Table of Young's moduli: crystals that contain sulfur

Using UPET 0.3.1 at the PET-OMAD-S level, I obtained the Young's moduli of 13 crystals that contain sulfur, as listed below. The mean atomic mass is not a result of my calculations. It follows directly from the formula.

\begin{tabular}{lrrr}
\hline
crystal & structure & Young's modulus (GPa) & mean atomic mass (u) \\
\hline
Mg4Cd4TeSe3S4 & Imm2 & 40 & 65.0 \\
Li2S & antifluorite & 73 & 15.3 \\
CuSbS2 & R-3m & 61 & 62.4 \\
AlInS2 & C2/c & 30 & 51.5 \\
HfWS4 & Imma & 83 & 81.8 \\
ZnCd4Se3S2 & Imm2 & 47 & 81.6 \\
La4Se3S & Pm-3m & 49 & 103.1 \\
Bi8Se3S & P3m1 & 38 & 161.7 \\
OsS2 & Pa-3 & 312 & 84.8 \\
Al2Ga2Se3S3 & Cm & 76 & 52.7 \\
Zn2Be2Te3S & Cm & 83 & 70.5 \\
NbAu3Se3S & R3m & 53 & 119.1 \\
Cs2TaBiS6 & Fm-3m & 47 & 84.8 \\
\hline
\end{tabular}

Among these crystals, the Young's modulus of OsS2 is highest, at 312 GPa, while that of AlInS2 is lowest, at 30 GPa. I looked for a connection between the Young's modulus and the mean atomic mass but see none that is clear.